Mean nearest-neighbour distance and density of states near the Fermi level across crystals that contain zinc

Calculated values of mean nearest-neighbour distance and density of states near the Fermi level for 12 crystals that contain zinc follow. All runs used SCAN in VASP.

```
crystal            structure  mean nearest-neighbour distance (Å)  DOS within 0.2 eV of the Fermi level (states/eV per atom)
ZnN              zinc blende                               1.9593                                                        0.7
SrMg2ZnIn               I4mm                               2.8904                                                        0.6
ScZn3B                 Pm-3m                               2.2549                                                        0.6
ZnNi3N                 Pm-3m                               2.0099                                                        0.6
ZnCd3N                 Pm-3m                               2.4701                                                        0.4
TaZnO3      cubic perovskite                               2.1390                                                        0.3
Mg3ZnN                 Pm-3m                               2.2912                                                        0.3
ZnCdAsCl               P-6m2                               2.6434                                                        0.2
ZnAgH2                P4/mmm                               1.9015                                                        0.2
ZnAuH2                P4/mmm                               1.9231                                                        0.1
ZnCdO2                P4/mmm                               2.2568                                                        0.1
ZnBePb2As4             I-42m                               2.4060                                                        0.1
```

The largest mean nearest-neighbour distance belongs to SrMg2ZnIn, the smallest to ZnAgH2. Density of states near the Fermi level and mean nearest-neighbour distance show no clear relation in this table.